**Project table of crystals of three elements with formation energy, volume per atom and density**

For this entry we calculated the formation energy, volume per atom and density of 9 crystals of three elements, using r2SCAN as implemented in VASP. No calculation is needed for the mean atomic mass: it follows from the chemical formula.

```
crystal	structure	formation energy (eV/atom)	volume per atom (Å³)	mean atomic mass (u)	density (g/cm³)
Al3In5Te8	C2	-0.37	32.055	104.7	5.426
ZrSiO4	P-6m2	-3.24	23.321	30.6	2.175
InNiSn2	P-6m2	-0.03	22.414	102.7	7.611
InCuAu	half-Heusler	-0.04	20.012	125.1	10.382
CuWS4	P-1	-0.35	19.159	62.6	5.426
CaSnF6	Fm-3m	-3.32	18.822	34.1	3.008
TaWMo4	Cmmm	-0.05	16.081	124.8	12.883
InCo4Bi	P-6m2	0.49	14.859	93.3	10.421
Pt2AsN3	P2_1	0.32	12.741	84.5	11.015
```

- The volume per atom ranges from 12.741 Å³ for Pt2AsN3 up to 32.055 Å³ for Al3In5Te8.
- Where the volume per atom is larger, the density is usually lower.
- An exception to watch for is InNiSn2. Its volume per atom of 22.414 Å³ is above the 18.822 Å³ of CaSnF6, and still its density (7.611 g/cm³) is higher than that of CaSnF6 (3.008 g/cm³).
- It may look odd that InNiSn2 is denser than CaSnF6 while taking up more volume per atom. The explanation is the mean atomic mass: 102.7 u for InNiSn2 against 34.1 u for CaSnF6. Since density is mean atomic mass over volume per atom, the heavier atoms more than make up for the extra room.